Calculations with PBE in GPAW provided the formation energy and density of states near the Fermi level of 18 crystals that contain zirconium, which are listed in the table below. Unlike the other columns, the mean atomic mass is obtained from the formula rather than from the calculations.

\begin{tabular}{lrrrr}
\hline
crystal & structure & formation energy (eV/atom) & mean atomic mass (u) & DOS within 0.2 eV of the Fermi level (states/eV per atom) \\
\hline
ZrHfS3O & Amm2 & -1.90 & 63.65 & 0.042 \\
CaZrCu2Sn2 & R3m & -0.41 & 82.64 & 0.205 \\
ZrTaCN & P3m1 & -1.08 & 74.55 & 0.217 \\
Ba2ZrNbO6 & Fm-3m & -3.05 & 55.48 & 0.223 \\
ZrTaC2 & P4/mmm & -0.81 & 74.05 & 0.288 \\
ZrTa2C3 & Immm & -0.78 & 81.53 & 0.295 \\
ZrNbGeO6 & P3m1 & -2.30 & 39.19 & 0.312 \\
Zr3Ti2N5 & C2/m & -1.69 & 43.94 & 0.411 \\
ZrAl2Sn & Pmm2 & -0.19 & 65.97 & 0.415 \\
ZrHfSi2 & Cmmm & -0.51 & 81.47 & 0.470 \\
CaZrIn3Sn3 & P4mm & -0.25 & 103.99 & 0.497 \\
Zr2HF & P-4m2 & -1.19 & 50.61 & 0.498 \\
Zr2Al3Sn3 & P-4m2 & -0.19 & 77.44 & 0.529 \\
ZrWS2 & Pmm2 & -0.76 & 84.80 & 0.545 \\
ZrAg2 & I4/mmm & -0.08 & 102.32 & 0.559 \\
ZrGa2 & Fddd & -0.33 & 76.89 & 0.754 \\
ZrTi2Sn2Pb2 & Fmmm & 0.01 & 119.83 & 0.798 \\
Zr2CoAg & Amm2 & -0.10 & 87.31 & 0.857 \\
\hline
\end{tabular}

The highest density of states near the Fermi level in the table belongs to Zr2CoAg (0.857 states/eV per atom), the lowest to ZrHfS3O (0.042 states/eV per atom). A crystal with a higher density of states near the Fermi level usually also has a higher formation energy, with some exceptions.

The comparison of Zr3Ti2N5 with CaZrCu2Sn2 departs from the trend: the density of states near the Fermi level is 0.411 states/eV per atom for Zr3Ti2N5 and 0.205 states/eV per atom for CaZrCu2Sn2, but the formation energy is −1.69 eV/atom and −0.41 eV/atom, so Zr3Ti2N5 has the lower value. A mean density of states near the Fermi level of 0.192 states/eV per atom is found for the 3 crystals that contain oxygen, compared with 0.489 states/eV per atom for the rest.